A table of volume per atom and density for crystals of space group P4_2/mmc

Here we have calculated the volume per atom and density for 15 crystals of space group P4_2/mmc, using PBE as the method and VASP 6.6.1 as the program, and collected the results in a table.

```
crystal  volume per atom (Å³)  density (g/cm³)
PtS                     19.02            9.915
Zr2BiN2                 18.06            7.714
ZrH                     13.12            5.837
SnTe                    43.37            4.715
Zr2B                    22.95            4.661
YGaS                    22.66            4.658
ZnSn2N2                 23.88            4.601
Ge                      28.04            4.301
AlGaN                   18.62            3.291
AlO                     11.18            3.192
MgSnO2                  23.52            3.089
BeGe2                   29.75            2.871
Al2Si                   20.16            2.253
KCl                     42.68            1.450
LiH                     10.25            0.644
```

It is worth checking whether the volume per atom and the density are related, but in this table there is no clear connection between them. The link between these quantities is simple. Density is the mean atomic mass divided by the volume per atom, and if we work in u and Å³, multiplying by 1.6605 gives the value in g/cm³. Averaged over the 3 crystals that contain tin, the volume per atom is 30.26 Å³. For all the other crystals, the average is 21.37 Å³.